Table of Fermi velocity, volume per atom, Drude plasma energy and density of states near the Fermi level for crystals of space group P3m1

This table collects calculated values of Fermi velocity, volume per atom, Drude plasma energy and density of states near the Fermi level for 6 crystals of space group P3m1. The calculations used PBE as implemented in VASP.

| crystal | mean Fermi velocity (×10⁵ m/s) | volume per atom (Å³) | Drude plasma energy (eV) | DOS within 0.2 eV of the Fermi level (states/eV per atom) |
|---|---|---|---|---|
| Co2NiIr | 2.6 | 12.1 | 5.48 | 1.3 |
| AlCoPt | 3.0 | 13.5 | 4.94 | 0.9 |
| AlMoN2 | 2.3 | 11.3 | 3.50 | 0.8 |
| AlNiPt | 4.5 | 13.7 | 5.85 | 0.7 |
| Nb2PC | 3.7 | 16.9 | 4.06 | 0.6 |
| TiMoC | 2.0 | 12.7 | 2.14 | 0.6 |

The Drude plasma energy is highest for AlNiPt (5.85 eV). It is lowest for TiMoC (2.14 eV). Where the Drude plasma energy is higher, the Fermi velocity is usually higher too. Co2NiIr and Nb2PC form an exception. The Drude plasma energy of Co2NiIr (5.48 eV) is higher than that of Nb2PC (4.06 eV). Even so, the Fermi velocity of Co2NiIr (2.6 ×10⁵ m/s) is lower than that of Nb2PC (3.7 ×10⁵ m/s).